The table lists the minimum direct gaps of 11 crystals that contain sodium, which we calculate with r2SCAN in VASP. All crystal structures are relaxed beforehand with PBEsol. The calculations do not produce the mean atomic mass, which follows from the chemical formula.

\begin{tabular}{lrr}
\hline
crystal & minimum direct gap (eV) & mean atomic mass (u) \\
\hline
NaLaHf2O6 (Pmm2) & 4.5 & 61.5 \\
NaLaZr2O6 (P4/mmm) & 3.9 & 44.0 \\
NaAgB2H8 (P3m1) & 3.8 & 13.4 \\
NaTaO3 (Fd-3m) & 3.6 & 50.4 \\
NaTaO3 (cubic perovskite) & 3.5 & 50.4 \\
RbNa2BiI6 (Fm-3m) & 3.1 & 110.2 \\
Na4I2O (I4/mmm) & 3.0 & 51.7 \\
Na2TaNbO6 (P4/mmm) & 2.5 & 41.6 \\
Na2NbAsO6 (R32) & 2.4 & 31.0 \\
Cs4NaLiSb2Cl12 (I4/mmm) & 1.3 & 61.5 \\
NaBiS2 (Fdd2) & 1.2 & 74.0 \\
\hline
\end{tabular}

No consistent trend links the minimum direct gap to the mean atomic mass among the crystals listed. These calculations leave open whether all the crystals can be made, since some of them are known only from theory.